Table of maximum atomic spin moments for crystals that contain sulfur

Using CP2K at the LDA level, we calculated the maximum atomic spin moments of 16 crystals that contain sulfur. The results are tabulated below. The crystal structures were relaxed beforehand with PBEsol. The mean atomic mass column is taken from the formula rather than from the calculations.

| crystal | structure | max. spin moment of an atom (μB) | mean atomic mass (u) |
|---|---|---|---|
| Cr2NiS4 | spinel | 0.00 | 41.6 |
| Y2Mn2S7 | Fd-3m | 3.16 | 46.6 |
| Y2Ti2S3O3 | P-4m2 | 0.00 | 41.8 |
| ZrCrAgS4 | Imma | 0.00 | 54.2 |
| MnS2 | Pa-3 | 1.25 | 39.7 |
| MnS2 | Fd-3m | 3.05 | 39.7 |
| V2CuS4 | spinel | 1.54 | 42.0 |
| MnS | Cmc2_1 | 4.27 | 43.5 |
| FeAg2SnS4 | Fmm2 | 3.23 | 64.8 |
| MnSO4 | Cmcm | 4.81 | 25.2 |
| Cr2FeS4 | spinel | 0.00 | 41.2 |
| ZrCrAgS4 | P2/m | 0.00 | 54.2 |
| Mn2SeS | C2/m | 4.37 | 55.2 |
| TiCr3S6 | R3 | 2.57 | 39.6 |
| MnS | R-3m | 4.37 | 43.5 |
| Co3Sn2SeS | R3m | 0.21 | 75.0 |

For ZrCrAgS4 (Imma), the mean atomic mass is 54.2 u and the maximum atomic spin moment 0.00 μB. For Mn2SeS, the figures are 55.2 u and 4.37 μB, so a similar mean atomic mass comes with a clearly different maximum atomic spin moment. Sorting by mean atomic mass does not bring the maximum atomic spin moment into any recognisable order. Averaged over the 7 crystals that contain manganese, the maximum atomic spin moment is 3.61 μB. The remaining crystals average 0.84 μB.